# Density of states near the Fermi level and volume per atom of crystals of three elements

We look at the density of states near the Fermi level and volume per atom of 13 crystals of three elements. The numbers are calculated, not measured. The method is r2SCAN, and the program is VASP. The column for mean atomic mass comes from the chemical formula alone.

| crystal | structure | DOS within 0.2 eV of the Fermi level (states/eV per atom) | mean atomic mass (u) | volume per atom (Å³) |
|---|---|---|---|---|
| TiNb2Ru3 | P4/mmm | 0.9 | 89.5 | 15.3 |
| Ti4Al3Si | Cmmm | 0.7 | 37.6 | 15.5 |
| YInPt | P-62m | 0.7 | 132.9 | 21.7 |
| TiNi2Sn | Heusler | 0.6 | 71.0 | 14.0 |
| Ti3VN4 | Pm-3m | 0.5 | 31.3 | 9.4 |
| AlNiCu | Imma | 0.5 | 49.7 | 12.3 |
| CaCrO2 | P4/mmm | 0.4 | 31.0 | 12.1 |
| Zr3HfN4 | Cmmm | 0.3 | 63.5 | 11.9 |
| Al6CuIr | P-6m2 | 0.3 | 52.2 | 15.2 |
| MgZnAu6 | P4/mmm | 0.3 | 158.9 | 17.0 |
| Au3BiSe4 | C2/m | 0.2 | 139.5 | 23.7 |
| GaAuSe2 | P3m1 | 0.2 | 106.2 | 25.8 |
| Zn4As2Se | P-6m2 | 0.0 | 70.0 | 23.8 |

The volume per atom is largest for GaAuSe2 (25.8 Å³). It is smallest for Ti3VN4 (9.4 Å³). A larger volume per atom usually means a higher mean atomic mass in this table. The link is a tendency, not an exact one. An exception appears with Ti4Al3Si and TiNi2Sn. Of the two, Ti4Al3Si has the larger volume per atom: 15.5 Å³ versus 14.0 Å³. Its mean atomic mass, however, is lower: 37.6 u versus 71.0 u. TiNb2Ru3 and Ti4Al3Si are a useful pair. They share nearly the same volume per atom (15.3 Å³ and 15.5 Å³). Yet their mean atomic mass is clearly different (89.5 u and 37.6 u). The 3 crystals that contain selenium have a mean volume per atom of 24.4 Å³. The others have a mean of 14.4 Å³.